### Results for density of states near the Fermi level, defect formation energy and maximum shift of a host atom of carbon vacancies in crystals that contain carbon

The following table gives the calculated density of states near the Fermi level, defect formation energy and maximum shift of a host atom of 11 carbon vacancies in crystals that contain carbon. The calculations were carried out with PBEsol in VASP.

| crystal | crystal structure | defect | DOS within 0.4 eV of the Fermi level (states/eV per atom) | defect formation energy (eV) | max. shift of a host atom (Å) |
|---|---|---|---|---|---|
| TaNbC | P3m1 | C vacancy, cell of 26 atoms | 0.5 | 3.016 | 0.05 |
| MoSi4C5 | P3m1 | C vacancy (site 3 of 5), cell of 39 atoms | 0.3 | 2.917 | 0.08 |
| Ti5AlSiC3 | R3m | C vacancy (site 1 of 3), cell of 39 atoms | 0.4 | 2.449 | 0.06 |
| Nb3CN2 | P-6m2 | C vacancy, cell of 23 atoms | 0.3 | 1.990 | 0.03 |
| Nb4CN3 | P-3m1 | C vacancy, cell of 31 atoms | 0.3 | 1.678 | 0.04 |
| Si2GeC | Cmm2 | C vacancy (site 2 of 2), cell of 31 atoms | 0.1 | 1.234 | 0.59 |
| Ti2CN | P4/mmm | C vacancy, cell of 31 atoms | 0.3 | 0.760 | 0.09 |
| Ta4NbC5 | R-3m | C vacancy (site 3 of 3), cell of 39 atoms | 0.3 | 0.617 | 0.04 |
| Si7C | P-4m2 | C vacancy, cell of 31 atoms | 0.1 | 0.446 | 0.36 |
| Si5C3 | Pm | C vacancy (site 2 of 3), cell of 31 atoms | 0.2 | 0.237 | 1.03 |
| SnGeSiC | P6_3mc | C vacancy, cell of 31 atoms | 0.2 | -0.291 | 0.68 |

A tendency is seen for the maximum shift of a host atom to decrease as the density of states near the Fermi level increases: crystals with a higher density of states near the Fermi level mostly show a smaller maximum shift of a host atom. An exception is provided by the C vacancy in TaNbC and the C vacancy in Nb3CN2. The density of states near the Fermi level is higher for the C vacancy in TaNbC, at 0.5 states/eV per atom compared with 0.3 states/eV per atom, yet the maximum shift of a host atom of the C vacancy in TaNbC is larger, at 0.05 Å compared with 0.03 Å. A further exception is provided by the C vacancy in Ti5AlSiC3 and the C vacancy in Nb4CN3. The higher density of states near the Fermi level is found for the C vacancy in Ti5AlSiC3 (0.4 states/eV per atom against 0.3 states/eV per atom), yet its maximum shift of a host atom of 0.06 Å is larger than the 0.04 Å obtained for the C vacancy in Nb4CN3. The mean maximum shift of a host atom is 0.47 Å among the 6 crystals that contain silicon and 0.05 Å among the remaining ones. The values of the maximum shift of a host atom extend from 0.03 Å, obtained for the C vacancy in Nb3CN2, up to 1.03 Å, obtained for the C vacancy in Si5C3. The defect energies refer to neutral defects, with atoms exchanged with the pure elements.